## Volume per atom and density of crystals that contain iodine: Calculated Values

The volume per atom and density of 11 crystals that contain iodine were computed in VASP at the PBE level and are listed here. The mean atomic mass column is derived from each formula rather than computed.

```
crystal     structure  volume per atom (Å³)  mean atomic mass (u)  density (g/cm³)
Sc3C2I          P-3m1                  17.2                    48            4.611
Cd2P3I           C2/c                  24.7                    74            4.975
Na2BiH2I           Pm                  25.1                    64            4.237
InAuIN     I2_12_12_1                  25.1                   113            7.473
NaYBiI         P4/mmm                  32.5                   112            5.720
K5I2N          P4/mmm                  38.3                    58            2.512
LiBiI4           Imma                  40.8                   121            4.903
Cs2InCuI6       Fm-3m                  40.9                   121            4.893
CsTlI2Br       P4/mmm                  46.6                   134            4.779
Cs2NaBiI6      I4/mmm                  49.2                   126            4.252
Cs2TlBiI6       Fm-3m                  53.1                   144            4.501
```

Crystals with a higher mean atomic mass mostly have a larger volume per atom as well. InAuIN and K5I2N run against this tendency: InAuIN has the higher mean atomic mass (113 u against 58 u), yet its volume per atom is smaller, 25.1 Å³ against 38.3 Å³. The 4 crystals that contain caesium have a mean volume per atom of 47.5 Å³, the others one of 29.1 Å³. Cs2TlBiI6 has the largest volume per atom, 53.1 Å³, while Sc3C2I has the smallest, 17.2 Å³.